# Comparison of longitudinal speed of sound, minimum optical phonon frequency and elastic constant C13 across crystals that contain tin

All 14 crystals that contain tin in the table were calculated in UPET 0.3.1 with PET-OMAD-S, and the longitudinal speed of sound, minimum optical phonon frequency and elastic constant C13 given are the resulting values.

\begin{tabular}{lrrrr}
\hline
crystal & structure & longitudinal speed of sound (km/s) & min. optical phonon at Γ (cm⁻¹) & C13 (GPa) \\
\hline
Si5SnN8 & I-4 & 9.451 & 133.56 & 188 \\
SnSiO4 & I4\_1/amd & 7.689 & 130.33 & 143 \\
Mg2SiSnN4 & I-4 & 7.531 & 217.77 & 127 \\
PdPtSnSb & P3m1 & 3.916 & 81.83 & 92 \\
Pd2SnBi & P-6m2 & 3.575 & 97.63 & 89 \\
InCuAu2Sn & P3m1 & 3.040 & 50.60 & 64 \\
YAgSn & P-62m & 4.097 & 61.09 & 59 \\
Si5Sn3 & P-4m2 & 5.064 & 54.26 & 49 \\
MgSnPbSe3 & P3m1 & 3.649 & 53.10 & 43 \\
Zn2SiSnSb4 & I-4 & 3.933 & 50.24 & 40 \\
SiSn & wurtzite & 4.623 & 46.66 & 33 \\
NaSnP & P6\_3mc & 3.771 & 35.10 & 16 \\
Sn4Se3S5 & R3m & 3.809 & 55.04 & 15 \\
SnPb3Te3Se & P4/mmm & 2.885 & -28.31 & 1 \\
\hline
\end{tabular}

There is a general tendency here: where the minimum optical phonon frequency is higher, the elastic constant C13 is usually higher as well. This does not hold for Sn4Se3S5 and InCuAu2Sn. The minimum optical phonon frequency of Sn4Se3S5 is higher (55.04 cm⁻¹ against 50.60 cm⁻¹), but its elastic constant C13 of 15 GPa is lower than the 64 GPa of InCuAu2Sn. In this set, SnPb3Te3Se has the lowest minimum optical phonon frequency, at -28.31 cm⁻¹, and Mg2SiSnN4 the highest minimum optical phonon frequency, at 217.77 cm⁻¹. Taking only the 3 crystals that contain selenium, the mean minimum optical phonon frequency is 26.61 cm⁻¹. For the others it is 87.19 cm⁻¹.

Where a phonon frequency in the table is negative, it is really imaginary, so the structure in question is not stable in this form. Bear in mind that such calculations cannot tell us whether each of these crystals can be made, and some exist only on paper.